Table of density of states near the Fermi level and work function for films with (10-10) faces

Below are 14 films with (10-10) faces with their density of states near the Fermi level and work function, each calculated with revPBE using SIESTA. A separate method, PBEsol, supplies the relaxed crystal structures used here.

| crystal | crystal structure | film | DOS within 0.2 eV of the Fermi level (states/eV per atom) | work function (eV) |
|---|---|---|---|---|
| HfTa2C3(10-10) | P-3m1 | 8.3 Å | 0.34 | 4.0 |
| Ta3Nb2N5(10-10) | – | 8 Å, Nb at the surface | 0.41 | 3.5 |
| Al2CuIr(10-10) | P6_3mc | 7.2 Å | 0.49 | 3.8 |
| IrMo(10-10) | R-3m | 5.5 Å | 1.13 | 4.0 |
| ZrN(10-10) | NiAs type | 5.5 Å | 0.22 | 3.2 |
| TaN(10-10) | – | 8 Å, Ta at the surface | 0.37 | 3.9 |
| Ta2NbC3(10-10) | P-3m1 | 8.2 Å | 0.34 | 3.8 |
| Ti3CN2(10-10) | P-3m1 | 5.2 Å | 0.47 | 3.4 |
| AlCo(10-10) | R-3m | 3.9 Å | 1.01 | 3.9 |
| TiMoN2(10-10) | P-3m1 | 7.4 Å | 0.57 | 3.8 |
| AlCu(10-10) | R-3m | 4.0 Å | 0.45 | 4.2 |
| Pd2Si(10-10) | P-62m | 16.8 Å | 0.23 | 4.4 |
| Nb2N(10-10) | P-31m | 18.2 Å | 0.57 | 3.2 |
| CrTe(10-10) | NiAs type | 7.0 Å | 0.38 | 4.2 |

IrMo(10-10) shows the highest density of states near the Fermi level in the table, at 1.13 states/eV per atom, while ZrN(10-10) shows the lowest density of states near the Fermi level, at 0.22 states/eV per atom. In these crystals, the work function does not follow the density of states near the Fermi level in any clear way.